Crystals of space group R-3m: net spin moments per atom

We compute the net spin moments per atom of 6 crystals of space group R-3m with LAK, using VASP, and collect the results in the table. The structures come from a prior relaxation with PBE. The formula alone fixes the mean atomic mass, so the calculations do not affect it.

| crystal | net moment per atom (μB) | mean atomic mass (u) |
|---|---|---|
| Mn3SnN | 0.000 | 59.51 |
| Al4Co | 0.243 | 33.37 |
| MnCoO2 | 0.500 | 36.47 |
| Zn2Ni3O5 | 0.600 | 38.68 |
| FeNi4Ru3 | 1.078 | 74.23 |
| Mn3Fe5Pt2 | 2.581 | 83.42 |

Crystals with a larger net spin moment per atom mostly have a higher mean atomic mass as well. An exception is MnCoO2, whose net spin moment per atom of 0.500 μB is larger than that of Mn3SnN (0.000 μB), while its mean atomic mass, 36.47 u, is lower than that of Mn3SnN, 59.51 u. Of all entries, Mn3Fe5Pt2 has the largest net spin moment per atom, at 2.581 μB, and Mn3SnN has the smallest, at 0.000 μB.